This entry collects 11 films with (110) faces. For each one, the mean nearest-neighbour distance and surface energy were calculated with SevenNet-l3i5, and the runs were done in SevenNet 0.13.0.

```
crystal           crystal structure    film  mean nearest-neighbour distance (Å)  surface energy (J/m²)
ScRu(110)                 CsCl type  18.2 Å                               2.7254                   1.53
Sn7Se5S2(110)                  C2/m   8.1 Å                               2.7204                   0.20
ZnTe(110)               zinc blende  17.5 Å                               2.6488                   0.22
BaSrO2(110)                  P4/mmm  13.6 Å                               2.6204                   0.32
Al2Au(110)             antifluorite   8.6 Å                               2.5998                   0.98
VPtSi(110)             half-Heusler   4.1 Å                               2.4769                   1.52
CrSi2(110)                   I4/mmm   6.5 Å                               2.4434                   1.71
Al4GaCo5(110)                P4/mmm   6.0 Å                               2.4284                   1.74
NiRuSi2(110)                 P4/mmm   8.2 Å                               2.3950                   1.11
MgZnCd2S2O2(110)               Amm2   7.0 Å                               2.0735                   0.63
ScAlN2(110)                  P4/mmm   4.3 Å                               2.0572                   0.92
```

Within this table, the surface energy and the mean nearest-neighbour distance look unrelated. The mean nearest-neighbour distance spans a range from 2.0572 Å for ScAlN2(110) up to 2.7254 Å for ScRu(110), which mark the smallest and largest values in the set.